The table lists the formation energy and volume per atom of 15 crystals that contain indium, calculated with PBE in VASP. The mean atomic mass follows from the chemical formula alone and did not need any calculation.

| crystal | structure | formation energy (eV/atom) | volume per atom (Å³) | mean atomic mass (u) |
|---|---|---|---|---|
| In2TeC | R3m | 0.47 | 25.69 | 92.31 |
| In4Ag3AuI4N4 | C2 | 0.20 | 25.15 | 96.47 |
| K4InAgH8 | Cmmm | 0.07 | 20.72 | 27.65 |
| InAg3 | Cmmm | 0.07 | 19.75 | 109.61 |
| In2Pt10SeC | Pmmm | 0.03 | 16.16 | 162.24 |
| AlIn4Sb5 | R3m | −0.12 | 35.18 | 109.51 |
| In3Sb2As | P3m1 | −0.14 | 34.20 | 110.48 |
| GaInSbAs | Pm | −0.17 | 29.91 | 95.31 |
| Ti4In5Fe2 | P2/m | −0.21 | 18.30 | 79.75 |
| AlIn3N4 | P-43m | −0.23 | 14.53 | 53.43 |
| InAs | zinc blende | −0.24 | 29.65 | 94.87 |
| Nd6InNi2 | Immm | −0.27 | 28.13 | 121.96 |
| Zr2InMo2Te8 | Imm2 | −0.48 | 29.03 | 116.15 |
| Nd7Mn4InSi12 | P4/m | −0.52 | 19.56 | 70.05 |
| Ga3InO6 | Pc | −1.69 | 10.52 | 42.00 |

For these crystals, the volume per atom does not follow the formation energy in any clear way. In2TeC has the highest formation energy in the table, 0.47 eV/atom, and Ga3InO6 the lowest, −1.69 eV/atom. Calculations of this kind do not show whether all of these crystals can be made, and some of them exist only on paper.